## Calculated surface energy and mean nearest-neighbour distance for films with (010) faces that contain oxygen

The table lists 12 films with (010) faces that contain oxygen. For each, it gives the surface energy and mean nearest-neighbour distance. All values were calculated with PET-OMAD-S+D3(BJ) in UPET.

| crystal | crystal structure | film | surface energy (J/m²) | mean nearest-neighbour distance (Å) |
|---|---|---|---|---|
| HfO2(010) | P2_1/c | 5.2 Å | 3.1 | 1.9594 |
| ZrO2(010) | P2_1/c | 7.9 Å | 3.0 | 2.0136 |
| Mg3ZnO4(010) | C2/m | 4.5 Å | 2.7 | 2.0244 |
| Si2N2O(010) | Cmc2_1 | 8.3 Å | 2.4 | 1.6465 |
| HfTiO4(010) | P2_12_12 | 7.6 Å | 1.8 | 1.9031 |
| SnSiO4(010) | Cmmm | 9.6 Å | 1.7 | 1.8409 |
| YNbO4(010) | C2/c | 11.1 Å | 1.7 | 1.9257 |
| MgZn3O4(010) | Cm | 8.2 Å | 1.5 | 1.9131 |
| HfSiO4(010) | Cmmm | 6.5 Å | 1.5 | 1.8198 |
| HfSnO4(010) | P2_1/m | 3.5 Å | 1.4 | 1.9795 |
| La2MgTiO6(010) | P2_1/c | 11.1 Å | 1.4 | 2.0240 |
| TaVO5(010) | P2_1/m | 9.3 Å | 1.0 | 1.7861 |

HfO2(010) has the highest surface energy in the table, at 3.1 J/m². TaVO5(010) has the lowest, at 1.0 J/m². There is no clear trend between the surface energy and the mean nearest-neighbour distance. High and low values are mixed.